The table lists the density and formation energy of 15 crystals that contain nitrogen, all calculated with PBE+D3(BJ) in VASP.

| crystal | structure | density (g/cm³) | formation energy (eV/atom) |
|---|---|---|---|
| LaNbN2Cl2 | R3m | 4.86 | −1.5433 |
| LaNbBr2N2 | Pmm2 | 5.15 | −1.3821 |
| LaVBr2N2 | Pmm2 | 4.99 | −1.1107 |
| Sr6AlGaN6 | P-6 | 4.42 | −0.8321 |
| LiH2N | I-4 | 1.28 | −0.5789 |
| LiH2N | Pccn | 1.34 | −0.5586 |
| InB5PN5 | Amm2 | 3.41 | −0.4099 |
| InBPN | R3m | 5.14 | −0.2012 |
| AlGaBN3 | P6_3mc | 3.09 | −0.1752 |
| GaN | rock salt | 7.30 | −0.1401 |
| Cs2Zn3TeN2 | P6/mmm | 4.32 | −0.1134 |
| InBAsN | R3m | 5.97 | −0.1016 |
| In2BrN | R3m | 5.65 | −0.0930 |
| BSbAsN | R3m | 5.56 | 0.1365 |
| Ga2As3P4N3 | P3m1 | 2.67 | 0.3639 |

Of all entries, GaN shows the highest density (7.30 g/cm³), while LiH2N (I-4) shows the lowest density (1.28 g/cm³). Here the formation energy gives no clear guide to the density.